### Calculated minimum direct gaps of crystals that contain titanium

This table gives the minimum direct gaps of 14 crystals that contain titanium. The values come from PBE calculations run in Elk. The structures used here come from an earlier relaxation with PBEsol. The column with the mean atomic mass comes from the formula alone.

```
crystal           structure  minimum direct gap (eV)  mean atomic mass (u)
Sr2HfTiO6              I4/m                     2.82                  49.8
HfTiPb2O6             Fm-3m                     2.57                  73.7
TiO2               P4_2/nmc                     2.50                  26.6
TiO2               I4_1/amd                     2.48                  26.6
CaTiO3     cubic perovskite                     2.38                  27.2
HfTiPb2O6              I4/m                     2.36                  73.7
PbTiO3                 P4mm                     2.24                  60.6
Sr2TiO4              I4/mmm                     2.19                  41.0
TiSnPb2O6              P4mm                     2.11                  67.7
KLaTi2O6             P4/mmm                     2.07                  37.0
KScTi2O6             P4/mmm                     2.05                  27.6
HfTiGe2O6             Fm-3m                     1.77                  46.8
TiSi2C3               I-4m2                     0.85                  23.3
HfTiS4                P-4m2                     0.36                  59.1
```

The minimum direct gap ranges from 0.36 eV for HfTiS4 to 2.82 eV for Sr2HfTiO6. No clear link between the mean atomic mass and the minimum direct gap appears in these data.